**Overview of crystals that contain copper with calculated longitudinal speed of sound, Debye temperature, mean nearest-neighbour distance and elastic constant C44**

Below are 10 crystals that contain copper, each with its longitudinal speed of sound, Debye temperature, mean nearest-neighbour distance and elastic constant C44 as calculated with SevenNet-0 in SevenNet 0.13.0.

| crystal | structure | longitudinal speed of sound (km/s) | elastic Debye temperature (K) | mean nearest-neighbour distance (Å) | C44 (GPa) |
|---|---|---|---|---|---|
| MgCuO3 | R-3 | 6.66 | 505.3 | 1.952 | 48 |
| LaCuO3 | cubic perovskite | 6.21 | 473.2 | 2.097 | 68 |
| Al2Cu | antifluorite | 6.01 | 368.3 | 2.498 | 31 |
| AlInCu2O4 | R-3m | 5.76 | 375.1 | 1.919 | 17 |
| AlCu | R-3m | 5.25 | 335.4 | 2.599 | 42 |
| CuO | wurtzite | 5.09 | 255.9 | 1.939 | 14 |
| Al3CuAs2Se2 | P-4m2 | 5.01 | 303.1 | 2.454 | 33 |
| La2VCuS6 | Fm-3m | 4.77 | 251.6 | 2.490 | 18 |
| ThCu2H2 | P6/mmm | 4.18 | 267.2 | 2.105 | 30 |
| NiCu2PbS4 | I-4 | 3.74 | 171.8 | 2.298 | 13 |

The table shows a tendency for the Debye temperature to increase along with the elastic constant C44. Al3CuAs2Se2 departs from this tendency: its elastic constant C44 is higher than that of AlInCu2O4 (33 GPa against 17 GPa), yet its Debye temperature is lower (303.1 K against 375.1 K). The highest elastic constant C44 belongs to LaCuO3 (68 GPa), the lowest to NiCu2PbS4 (13 GPa).

Calculations of this kind do not show whether all of these crystals can be made, and some of them exist only on paper.